The table contains 14 crystals of space group R-3c that contain oxygen. For each crystal it shows the birefringence, electronic permittivity, maximum zone-centre phonon frequency without LO shift and lattice parameter a, calculated with r2SCAN in the unnamed plane-wave code.

```json
[
  {"crystal": "SrHfO3", "birefringence, extraordinary less ordinary index": -0.03, "electronic relative permittivity": 4.1, "max. phonon at Γ, no LO shift (cm⁻¹)": 825, "a (Å)": 5.8005},
  {"crystal": "Y2O3", "birefringence, extraordinary less ordinary index": -0.05, "electronic relative permittivity": 3.9, "max. phonon at Γ, no LO shift (cm⁻¹)": 586, "a (Å)": 5.7835},
  {"crystal": "SrSnO3", "birefringence, extraordinary less ordinary index": -0.02, "electronic relative permittivity": 4.0, "max. phonon at Γ, no LO shift (cm⁻¹)": 767, "a (Å)": 5.7504},
  {"crystal": "LaGaO3", "birefringence, extraordinary less ordinary index": -0.05, "electronic relative permittivity": 4.6, "max. phonon at Γ, no LO shift (cm⁻¹)": 719, "a (Å)": 5.5308},
  {"crystal": "YGaO3", "birefringence, extraordinary less ordinary index": -0.08, "electronic relative permittivity": 4.3, "max. phonon at Γ, no LO shift (cm⁻¹)": 730, "a (Å)": 5.4255},
  {"crystal": "LuGaO3", "birefringence, extraordinary less ordinary index": -0.07, "electronic relative permittivity": 4.3, "max. phonon at Γ, no LO shift (cm⁻¹)": 731, "a (Å)": 5.3875},
  {"crystal": "LaAlO3", "birefringence, extraordinary less ordinary index": -0.01, "electronic relative permittivity": 4.4, "max. phonon at Γ, no LO shift (cm⁻¹)": 767, "a (Å)": 5.3680},
  {"crystal": "CaCO3", "birefringence, extraordinary less ordinary index": -0.17, "electronic relative permittivity": 2.6, "max. phonon at Γ, no LO shift (cm⁻¹)": 1443, "a (Å)": 5.0032},
  {"crystal": "Ga2O3", "birefringence, extraordinary less ordinary index": -0.03, "electronic relative permittivity": 4.0, "max. phonon at Γ, no LO shift (cm⁻¹)": 700, "a (Å)": 4.9846},
  {"crystal": "CdCO3", "birefringence, extraordinary less ordinary index": -0.22, "electronic relative permittivity": 3.1, "max. phonon at Γ, no LO shift (cm⁻¹)": 1404, "a (Å)": 4.9438},
  {"crystal": "Al2O3", "birefringence, extraordinary less ordinary index": -0.01, "electronic relative permittivity": 3.1, "max. phonon at Γ, no LO shift (cm⁻¹)": 758, "a (Å)": 4.7589},
  {"crystal": "ZnCO3", "birefringence, extraordinary less ordinary index": -0.23, "electronic relative permittivity": 3.2, "max. phonon at Γ, no LO shift (cm⁻¹)": 1417, "a (Å)": 4.6505},
  {"crystal": "MgCO3", "birefringence, extraordinary less ordinary index": -0.18, "electronic relative permittivity": 2.7, "max. phonon at Γ, no LO shift (cm⁻¹)": 1458, "a (Å)": 4.6365},
  {"crystal": "AlBO3", "birefringence, extraordinary less ordinary index": -0.07, "electronic relative permittivity": 3.0, "max. phonon at Γ, no LO shift (cm⁻¹)": 1266, "a (Å)": 4.4646}
]
```

Among these crystals, the electronic permittivity ranges from 2.6 for CaCO3 to 4.6 for LaGaO3. When the crystals are compared by electronic permittivity, those with a higher electronic permittivity mostly have a lower maximum zone-centre phonon frequency without LO shift. Compare LaAlO3 and Y2O3. LaAlO3 has the higher electronic permittivity, 4.4 against 3.9. Its maximum zone-centre phonon frequency without LO shift, however, is higher: 767 cm⁻¹ against 586 cm⁻¹. The 4 crystals that contain carbon have a mean electronic permittivity of 2.9. The mean for the other crystals is 4.0.